The table below lists the minimum direct gap and ionisation energy of 12 films that contain magnesium, which we calculate with PBE+D3(BJ) in GPAW. A relaxation with PBEsol provides the crystal structures used here.

| crystal | crystal structure | film | minimum direct gap (eV) | ionisation energy (eV) |
|---|---|---|---|---|
| MgSnO2(010) | P2_1/m | 5.3 Å | 1.53 | 4.4 |
| MgZnSe2(11-20) | R3m | 6.1 Å | 2.34 | 5.8 |
| MgZn2CdS4(11-20) | P3m1 | 3.9 Å | 3.10 | 6.3 |
| MgPbO2(100) | P4/nmm | 8.0 Å | 1.79 | 4.8 |
| MgSiN2(110) | I-42d | 9.8 Å | 2.85 | 5.3 |
| Mg2Sn(110) | antifluorite | 4.8 Å | 0.53 | 3.7 |
| MgZn2Te3(11-20) | P3m1 | 8.7 Å | 2.07 | 5.4 |
| MgSe(10-10) | wurtzite | 11.0 Å | 2.68 | 6.2 |
| MgCdTeS(11-20) | P3m1 | 8.6 Å | 1.95 | 5.8 |
| MgTe(11-20) | wurtzite | 11.4 Å | 2.71 | 5.9 |
| Mg2Si(110) | antifluorite | 8.9 Å | 0.51 | 3.8 |
| MgCdTe2(110) | I-42d | 11.4 Å | 1.94 | 5.5 |

MgZn2CdS4(11-20) has the highest ionisation energy in the table, 6.3 eV, and Mg2Sn(110) has the lowest, 3.7 eV. Crystals with a larger minimum direct gap tend to have a higher ionisation energy as well, though the relation is not strict. An exception is MgSiN2(110): its minimum direct gap of 2.85 eV is larger than that of MgCdTeS(11-20) (1.95 eV), while its ionisation energy of 5.3 eV is lower than that of MgCdTeS(11-20) (5.8 eV). Averaged over the 3 crystals that contain cadmium, the ionisation energy is 5.9 eV, compared with 5.0 eV for the rest.